The following table contains calculated bulk modulus and c-axis thermal expansion coefficient at 300 K for 13 crystals of space group P3m1 that contain phosphorus. The calculations used PET-OMAD-S as implemented in UPET. Unlike the other columns, the mean atomic mass is obtained directly from the formula and not from the calculations.

| crystal | bulk modulus (GPa) | mean atomic mass (u) | c-axis thermal expansion coefficient at 300 K (×10⁻⁶/K) |
|---|---|---|---|
| In2PN | 85.12 | 68.7 | 13.97 |
| Al3Sb2P | 59.05 | 59.2 | 5.31 |
| Ga2InP3 | 71.85 | 57.9 | 4.68 |
| AlGa2P3 | 79.74 | 43.2 | 4.51 |
| In3AsP2 | 61.11 | 80.2 | 4.44 |
| AlGaBP3 | 97.19 | 33.4 | 3.43 |
| Ga3AsP2 | 73.34 | 57.7 | 2.53 |
| B2PN | 213.56 | 16.7 | 2.49 |
| GaInBP3 | 85.24 | 48.0 | 2.46 |
| AlBPN | 166.29 | 20.7 | 2.20 |
| Al3SbP2 | 68.94 | 44.1 | 2.08 |
| AlIn3P4 | 69.03 | 61.9 | -0.30 |
| AlGa2SbP2 | 67.90 | 58.4 | -1.58 |

The table shows a tendency for the mean atomic mass and the bulk modulus to vary in opposite directions. In2PN and Al3SbP2 are one exception. In2PN has the higher mean atomic mass of the two, 68.7 u compared with 44.1 u, while its bulk modulus, 85.12 GPa, is higher than that of Al3SbP2, 68.94 GPa. The bulk modulus ranges from 59.05 GPa for Al3Sb2P to 213.56 GPa for B2PN. The mean bulk modulus is 154.99 GPa for the 3 crystals that contain nitrogen and 73.34 GPa for the rest.